# Crystals that contain phosphorus, calculated mean nearest-neighbour distance and density

Entries: 17 crystals that contain phosphorus. For each, mean nearest-neighbour distance and density as calculated with PBE (VASP).

| crystal | structure | mean nearest-neighbour distance (Å) | density (g/cm³) |
|---|---|---|---|
| In4SbAs2P | P-42m | 2.67 | 5.19 |
| RbInBP2HO9 | P-1 | 1.58 | 3.56 |
| Pb6As3P | R-3m | 2.98 | 7.33 |
| AlGa3AsP3 | R3m | 2.39 | 3.90 |
| AlGa2P3 | Cm | 2.38 | 3.44 |
| Al5P3N2 | R3m | 2.10 | 2.59 |
| Al4PS3N | P-6m2 | 2.33 | 2.68 |
| GaP | WC type | 2.62 | 4.66 |
| InB5P6 | Cm | 2.01 | 3.59 |
| Ta2Nb2AsP3 | Pm | 2.55 | 9.08 |
| Sb2AsPO8 | C2 | 1.72 | 4.04 |
| Cu2PbAsP | P4mm | 2.54 | 6.84 |
| KYPt2P2 | Pmm2 | 2.61 | 7.69 |
| AlGaPN | I2_12_12_1 | 2.06 | 3.83 |
| Ti3P2S3 | P-62m | 2.44 | 3.70 |
| AlInAsP | Cm | 2.46 | 4.15 |
| BeCdSn2P4 | I-4 | 2.34 | 4.36 |

Crystals with a larger mean nearest-neighbour distance mostly have a higher density as well. Exception: AlGa2P3 has the larger mean nearest-neighbour distance (2.38 Å vs 1.72 Å for Sb2AsPO8), but its density is lower (3.44 g/cm³ vs 4.04 g/cm³). The mean nearest-neighbour distance of GaP (2.62 Å) is close to that of KYPt2P2 (2.61 Å), but their density values are 4.66 g/cm³ and 7.69 g/cm³. Range of mean nearest-neighbour distance: from 1.58 Å for RbInBP2HO9 to 2.98 Å for Pb6As3P. Calculations like these say nothing about whether each crystal can actually be made. Some of them exist only on paper.